Calculations with rVV10 in the unnamed plane-wave code provided the band gap and mean nearest-neighbour distance of the 19 crystals that contain oxygen in the table.

| crystal | structure | band gap (eV) | mean nearest-neighbour distance (Å) |
|---|---|---|---|
| CuO | P4/nmm | 0.00 | 1.963 |
| AuO2 | Cmcm | 0.00 | 2.012 |
| ZnO | P4/mmm | 0.00 | 2.023 |
| CuO | Cmce | 0.00 | 1.989 |
| AgPbBrO | P4/nmm | 0.00 | 2.610 |
| InCuO | Pma2 | 0.00 | 1.988 |
| ZnFeO2 | P4mm | 0.00 | 1.990 |
| AuO2 | rutile | 0.00 | 2.043 |
| In2NiO4 | spinel | 0.00 | 2.080 |
| GeSn3O4 | I4mm | 0.63 | 2.174 |
| CdSnO2 | P4/nmm | 1.05 | 2.253 |
| ZnGe2SnO4 | Pmm2 | 1.31 | 2.072 |
| ZnPbO2 | P4mm | 1.52 | 2.139 |
| SrPbO2 | P4mm | 1.52 | 2.404 |
| Sr2TiSnO6 | P4/mmm | 1.88 | 2.149 |
| ScTaPb2O6 | Pmm2 | 2.48 | 2.076 |
| H3C4O | P2_1/c | 2.64 | 1.157 |
| Ba2ZrSnO6 | Fm-3m | 3.70 | 2.277 |
| SiO2 | P6_3/mmc | 4.99 | 1.615 |

Sorting the crystals by mean nearest-neighbour distance does not produce any clear ordering in band gap.